This section records the density, lattice parameter c, density of states near the Fermi level and volume per atom calculated for 6 crystals of space group I4/mmm that contain arsenic. All values came from r2SCAN+rVV10 calculations carried out in VASP 6.6.1.

```json
[
  {"crystal": "MoAs2", "density (g/cm³)": 8.514, "c (Å)": 8.415, "DOS within 0.2 eV of the Fermi level (states/eV per atom)": 0.7, "volume per atom (Å³)": 15.98},
  {"crystal": "BaRu2As2", "density (g/cm³)": 7.657, "c (Å)": 12.279, "DOS within 0.2 eV of the Fermi level (states/eV per atom)": 0.3, "volume per atom (Å³)": 21.22},
  {"crystal": "SrRu2As2", "density (g/cm³)": 7.458, "c (Å)": 11.236, "DOS within 0.2 eV of the Fermi level (states/eV per atom)": 0.3, "volume per atom (Å³)": 19.57},
  {"crystal": "LaRu2As2", "density (g/cm³)": 8.661, "c (Å)": 10.770, "DOS within 0.2 eV of the Fermi level (states/eV per atom)": 0.5, "volume per atom (Å³)": 18.82},
  {"crystal": "TaAs2", "density (g/cm³)": 11.059, "c (Å)": 8.508, "DOS within 0.2 eV of the Fermi level (states/eV per atom)": 0.4, "volume per atom (Å³)": 16.56},
  {"crystal": "NbAs2", "density (g/cm³)": 8.089, "c (Å)": 8.508, "DOS within 0.2 eV of the Fermi level (states/eV per atom)": 0.4, "volume per atom (Å³)": 16.61}
]
```

Of the crystals in the table, TaAs2 had the highest density, at 11.059 g/cm³, and SrRu2As2 the lowest, at 7.458 g/cm³. The density of states near the Fermi level and the density generally rose together: a higher density of states near the Fermi level mostly went with a higher density. This tendency did not hold for MoAs2 and TaAs2. Although MoAs2 had the higher density of states near the Fermi level (0.7 states/eV per atom against 0.4 states/eV per atom), its density of 8.514 g/cm³ was lower than the 11.059 g/cm³ of TaAs2. A mean density of 7.925 g/cm³ was found for the 3 crystals that contain ruthenium, against 9.221 g/cm³ for the rest.